Crystals of three elements: entropy at 298 K, shear modulus and heat capacity at 300 K

Below are the entropy at 298 K, shear modulus and heat capacity at 300 K for 6 crystals of three elements, calculated with PET-OMAD-S as implemented in UPET 0.3.1.

| crystal | entropy at 298 K (J/(K·mol of atoms)) | shear modulus (GPa) | isobaric heat capacity at 300 K (J/(K·mol of atoms)) |
|---|---|---|---|
| LuInCu2 (Heusler) | 42.48 | 36.72 | 25 |
| YCuO2 (R-3m) | 23.38 | 54.25 | 20 |
| ScCuAs2 (P4/nmm) | 33.77 | 54.08 | 24 |
| HfAlB4 (Pmmm) | 13.97 | 142.72 | 16 |
| ScTiRu2 (P4/mmm) | 28.88 | 72.16 | 23 |
| KCu4S3 (P4/mmm) | 38.93 | 17.40 | 25 |

On the whole, a higher heat capacity at 300 K goes along with a lower shear modulus in this set. This does not hold for ScTiRu2 and YCuO2: the heat capacity at 300 K of ScTiRu2 is higher (23 J/(K·mol of atoms) compared with 20 J/(K·mol of atoms)), but its shear modulus is higher, 72.16 GPa against 54.25 GPa. HfAlB4 has the highest shear modulus in the table at 142.72 GPa, while KCu4S3 has the lowest at 17.40 GPa.